Below are 9 crystals that contain sulfur. We calculated their Young's modulus, elastic constant C11 and density with RPBE, using SIESTA 5.4.2. Keep in mind that some of these crystals exist only on paper. Calculations like these cannot tell whether all of them can be made.

| crystal | structure | Young's modulus (GPa) | C11 (GPa) | density (g/cm³) |
|---|---|---|---|---|
| Hf2SN2 | P6_3/mmc | 182 | 273.9 | 9.5 |
| CdHgSeS | P3m1 | 37 | 60.9 | 5.9 |
| YPbPS | P4/mmm | 100 | 124.4 | 5.8 |
| Cd2SeS | P-4m2 | 44 | 78.1 | 4.9 |
| TiCdSO2 | P4/mmm | 150 | 337.5 | 4.9 |
| ZnCdSeS | R3m | 48 | 82.3 | 4.7 |
| Zn2SeS | P-4m2 | 64 | 101.4 | 4.5 |
| MgZnSeS | R3m | 54 | 90.1 | 3.4 |
| Mg2SeS | P-4m2 | 52 | 79.8 | 2.5 |

The density spans from 2.5 g/cm³ for Mg2SeS to 9.5 g/cm³ for Hf2SN2. Young's modulus and density seem unrelated in this set of crystals. Neither follows the other in a clear way. The mean density is 4.3 g/cm³ for the 6 crystals that contain selenium. It is 6.7 g/cm³ for the remaining crystals.